Below are elastic constant C33, minimum optical phonon frequency, mean nearest-neighbour distance and formation energy for 12 crystals of space group P-3m1 that contain tungsten. These are calculated values, obtained with MACE-MPA-0 in MACE 0.3.16.

| crystal | C33 (GPa) | min. optical phonon at Γ (cm⁻¹) | mean nearest-neighbour distance (Å) | formation energy (eV/atom) |
|---|---|---|---|---|
| Hf4W2BN | 258.21 | 26.24 | 2.4461 | -0.347 |
| HfW2CN2 | 332.27 | 54.87 | 2.1877 | -0.624 |
| CrW2 | 363.27 | 60.60 | 2.6012 | 0.432 |
| Zr3HfW2N6 | 469.64 | 47.78 | 2.2439 | -0.938 |
| HfWN2 | 475.73 | 93.99 | 2.2295 | -0.716 |
| ZrWN2 | 500.56 | 104.83 | 2.2213 | -0.695 |
| HfW2MoN4 | 704.80 | 72.89 | 2.2031 | -0.500 |
| VWN2 | 719.33 | 124.28 | 2.1225 | -0.603 |
| HfW3Mo2N6 | 782.72 | 62.21 | 2.1928 | -0.430 |
| CrW2MoN4 | 800.43 | 86.38 | 2.1378 | -0.347 |
| WMo2N3 | 900.47 | 68.12 | 2.1740 | -0.337 |
| WMoN2 | 938.19 | 130.54 | 2.1747 | -0.312 |

Where the mean nearest-neighbour distance is larger, the elastic constant C33 is mostly lower. HfWN2 and HfW2CN2 go against this tendency. HfWN2 has the larger mean nearest-neighbour distance of the two (2.2295 Å against 2.1877 Å). Yet its elastic constant C33 is higher: 475.73 GPa against 332.27 GPa.

WMoN2 is another exception. It has the larger mean nearest-neighbour distance (2.1747 Å against 2.1225 Å for VWN2), but its elastic constant C33 is higher: 938.19 GPa against 719.33 GPa. The mean elastic constant C33 is 825.32 GPa for crystals that contain molybdenum, of which there are 5. For the rest it is 445.57 GPa. Compare HfW2CN2 (mean nearest-neighbour distance 2.1877 Å, elastic constant C33 332.27 GPa) with HfW3Mo2N6 (mean nearest-neighbour distance 2.1928 Å, elastic constant C33 782.72 GPa). The mean nearest-neighbour distances are close, the elastic constants C33 clearly differ. Some of these crystals exist only on paper. Calculations like these cannot show whether all of them can be made.